### Results for crystals of space group Pa-3: minimum direct gap, density and lattice parameter a

The following table gives the minimum direct gap, density and lattice parameter a for 9 crystals of space group Pa-3. The values are results of LAK calculations run in VASP. The mean atomic mass is obtained from the formula of each compound and is therefore not an outcome of the calculations.

| crystal | minimum direct gap (eV) | mean atomic mass (u) | density (g/cm³) | a (Å) |
|---|---|---|---|---|
| GeO2 | 2.0 | 35 | 6.596 | 4.72 |
| AlHO2 | 6.7 | 15 | 3.666 | 4.77 |
| MgO2 | 4.9 | 19 | 3.297 | 4.84 |
| ScHO2 | 4.7 | 19 | 3.592 | 5.24 |
| InHO2 | 2.5 | 37 | 6.339 | 5.37 |
| OsS2 | 0.8 | 85 | 9.157 | 5.69 |
| OsSe2 | 0.6 | 116 | 10.478 | 6.04 |
| MgS2 | 3.3 | 29 | 2.555 | 6.13 |
| MgSe2 | 2.6 | 61 | 4.357 | 6.53 |

Among the entries, OsSe2 has the highest density, at 10.478 g/cm³, and MgS2 has the lowest density, at 2.555 g/cm³. As a rule, though not without exceptions, a higher density is accompanied by a smaller minimum direct gap.

Against this tendency, AlHO2 has a higher density than MgS2 (3.666 g/cm³ and 2.555 g/cm³) but a larger minimum direct gap (6.7 eV and 3.3 eV). Taken as a group, the 3 crystals that contain magnesium have a mean density of 3.403 g/cm³, against 6.638 g/cm³ for the rest of the table.